The table below lists 13 crystals that contain cadmium with their Debye temperature, mean nearest-neighbour distance, elastic constant C13 and Young's modulus. All values were calculated with PET-MAD-S 1.6 in UPET.

| crystal | structure | elastic Debye temperature (K) | mean nearest-neighbour distance (Å) | C13 (GPa) | Young's modulus (GPa) |
|---|---|---|---|---|---|
| Cd2SiGeO6 | R3 | 478.4 | 1.894 | 107.5 | 174 |
| CdSiAs2 | R3m | 248.3 | 2.406 | 37.2 | 61 |
| MgZnCd4S6 | P3m1 | 239.0 | 2.466 | 45.4 | 49 |
| ZnCdSnPbAs4 | I-4 | 224.2 | 2.545 | 43.9 | 65 |
| Mg2Cd4Se3S3 | P3m1 | 218.7 | 2.544 | 38.4 | 45 |
| Zn5Cd2Te7 | R3m | 201.2 | 2.670 | 25.6 | 52 |
| Cd5TeS4 | R3m | 195.3 | 2.566 | 39.3 | 42 |
| Mg2Cd4HgSe7 | R3m | 189.9 | 2.622 | 33.2 | 42 |
| Cd2HgS3 | P3m1 | 176.2 | 2.550 | 43.8 | 37 |
| CdHgSeS | P3m1 | 168.2 | 2.595 | 37.7 | 40 |
| Cd2AsCl | P3m1 | 160.2 | 2.606 | 17.8 | 28 |
| HgCdTe2 | P3m1 | 146.7 | 2.841 | 24.6 | 37 |
| CdSiBi2 | P3m1 | 111.6 | 2.735 | 25.6 | 22 |

In most cases, the crystal with the higher Debye temperature has the smaller mean nearest-neighbour distance. This does not hold for Zn5Cd2Te7 and Cd2HgS3. The Debye temperature of Zn5Cd2Te7 is higher (201.2 K against 176.2 K), but its mean nearest-neighbour distance of 2.670 Å is larger than the 2.550 Å of Cd2HgS3.